This entry collects band gap and ionisation energy of 11 films with (100) faces, each obtained with PBEsol in Quantum ESPRESSO.

| crystal | crystal structure | film | band gap (eV) | ionisation energy (eV) |
|---|---|---|---|---|
| CsScF4(100) | I-4m2 | 4.1 Å | 6.12 | 7.8 |
| NaN3(100) | C2/m | 8.9 Å | 4.08 | 5.6 |
| BaSrZr2O6(100) | I-42m | 8.7 Å | 3.59 | 5.8 |
| HfTiO4(100) | P2_1 | 9.7 Å | 2.37 | 7.3 |
| MgZnO2(100) | Pmn2_1 | 8.2 Å | 2.17 | 5.8 |
| ZnSiN2(100) | Pna2_1 | 13.1 Å | 2.11 | 5.6 |
| GaTlSe2(100) | I4/mcm | 4.0 Å | 0.94 | 5.6 |
| Ga3In2As4P(100) | I-4m2 | 8.2 Å | 0.94 | 4.9 |
| HgTe(100) | zinc blende | 6.9 Å | 0.73 | 4.9 |
| Ga3In2As5(100) | C2 | 9.2 Å | 0.68 | 4.7 |
| Ga3AsP2(100) | Imm2 | 5.8 Å | 0.26 | 5.3 |

A higher ionisation energy generally goes with a larger band gap across these crystals. The tendency does not hold for MgZnO2(100) and NaN3(100). With a higher ionisation energy (5.8 eV against 5.6 eV), MgZnO2(100) still has a smaller band gap (2.17 eV against 4.08 eV). The band gaps span 0.26 eV (Ga3AsP2(100)) to 6.12 eV (CsScF4(100)).